The values in this table are calculated density and volume per atom for 18 crystals that contain thorium, obtained with PBEsol as implemented in the unnamed code.

```
crystal             density (g/cm³)  volume per atom (Å³)
ThCl4 (I4_1/amd)                4.6                 26.75
ThB12 (Fm-3m)                   5.6                  8.31
ThSc3As4 (Pm-3m)                6.2                 22.18
ThYP4 (Pmn2_1)                  6.3                 19.68
ThSc (P4/mmm)                   8.5                 27.15
ThGeSe (I4/mmm)                 9.1                 23.33
ThGe2 (Cmcm)                    9.2                 22.82
ThAs (rock salt)                9.7                 26.27
ThRu2B2 (Fddd)                 10.4                 14.55
Th3Al2GaRh3 (Amm2)             10.5                 19.89
ThNi2H2 (P6/mmm)               10.6                 11.02
Th2Ge (I4/mcm)                 11.1                 26.73
Th2Cd (I4/mcm)                 11.2                 28.39
ThCo2 (P6/mmm)                 11.3                 17.13
Th3Co3Sn2Pb (Amm2)             11.7                 20.70
ThNi (Pnma)                    11.8                 20.49
Th2LaCd3Ir3 (Amm2)             12.8                 21.92
Th3FePt2Pb3 (P-6)              14.2                 22.95
```

At 28.39 Å³, the volume per atom of Th2Cd is the largest in the table. The smallest is that of ThB12, at 8.31 Å³. Within this table, the volume per atom does not follow the density in any clear way. Density is the mean atomic mass divided by the volume per atom. With mass in u and volume in Å³, multiplying by 1.6605 gives g/cm³. Although their densities are close (11.2 g/cm³ for Th2Cd, 11.3 g/cm³ for ThCo2), the volume per atom of Th2Cd is 28.39 Å³ and that of ThCo2 is 17.13 Å³.